The following table holds bulk modulus and elastic constant C33 of 13 crystals of four elements, as computed with PBEsol in GPAW 26.7.0.

```
crystal	structure	bulk modulus (GPa)	C33 (GPa)
YScAl2O6	P4/mmm	215.9	412.9
NbAlCoRu	P4mm	216.3	367.6
Al4CN2O	I-42m	179.8	273.8
CaAl2SnO6	R-3	120.8	170.1
Li2Ag2TeSe	P4mm	43.4	65.0
Cd4TeSe2S	P-42m	51.8	64.4
In3AgSb2Te2	P-4m2	44.4	58.4
K2Sn2TeC	P3m1	31.8	56.7
RbSr2AsI2	P-6m2	23.4	46.8
GaInCdTe4	I-4	29.6	43.3
Cs4MnAs2Cl12	R-3m	16.6	32.3
CsRbTiF6	P3m1	23.6	28.3
Cs2LiInCl6	P4/mmm	20.6	22.5
```

- The bulk modulus is highest for NbAlCoRu (216.3 GPa) and lowest for Cs4MnAs2Cl12 (16.6 GPa).
- We see a general tendency for a higher elastic constant C33 to go with a higher bulk modulus.
- YScAl2O6 and NbAlCoRu do not fit the tendency. With the higher elastic constant C33 (412.9 GPa against 367.6 GPa), YScAl2O6 still has the lower bulk modulus (215.9 GPa against 216.3 GPa).
- The 4 crystals that contain aluminium have a mean bulk modulus of 183.2 GPa. The others average 31.7 GPa.